Let's start with the table. It has 15 point defects in crystals that contain platinum, and the maximum shift of a host atom and defect formation energy for each come from calculations with MACE-MPA-0 in MACE.

```
crystal      crystal structure                                                                 defect  max. shift of a host atom (Å)  defect formation energy (eV)
Al3NiCuPt               I4/mmm                      Pt-on-Ni antisite (site 2 of 2), cell of 24 atoms                          0.158                         -0.50
Cs4PtIrF12               P-3m1                                       H interstitial, cell of 37 atoms                          0.628                         -0.34
Hf2InPt2Sb               I-42d                                      Li interstitial, cell of 25 atoms                          0.068                         -0.31
Ni3PtSi4                    Pm                      Pt-on-Ni antisite (site 2 of 3), cell of 32 atoms                          0.117                         -0.18
CoPt                    P4/mmm                                    Pt-on-Co antisite, cell of 32 atoms                          0.054                          0.38
Be12Pt                  I4/mmm                             Be vacancy (site 2 of 3), cell of 51 atoms                          0.113                          0.49
PtIr                      R-3m                                           Pt vacancy, cell of 31 atoms                          0.096                          1.03
Cu3Pt               Cu3Au type                                           Pt vacancy, cell of 31 atoms                          0.041                          1.24
NbPt8                   I4/mmm                                       O interstitial, cell of 28 atoms                          0.309                          1.34
K2PtBr4                 P4/mmm  Pt vacancy, +2.4% biaxial strain in the (001) plane, cell of 27 atoms                          0.598                          1.49
Al10Co3PtRh                 Pm             Co vacancy (next to 8 Al, 1 Co and 1 Rh), cell of 29 atoms                          0.086                          1.72
NaLiPt4                  F-43m                                           Na vacancy, cell of 23 atoms                          0.559                          1.99
PtRu3                     Imm2                                           Pt vacancy, cell of 35 atoms                          0.084                          2.58
CaPtO3                    Cmcm                              O vacancy (4-fold site), cell of 29 atoms                          0.098                          2.96
YPt2               cubic Laves                                     Pt-on-Y antisite, cell of 24 atoms                          0.419                          3.03
```

Among these crystals, the H interstitial in Cs4PtIrF12 has the largest maximum shift of a host atom, 0.628 Å, while the Pt vacancy in Cu3Pt has the smallest, 0.041 Å. For defect formation energy and maximum shift of a host atom, there's no clear pattern across the table.

These are neutral defects. Their energies are given for exchanging atoms with the pure elements.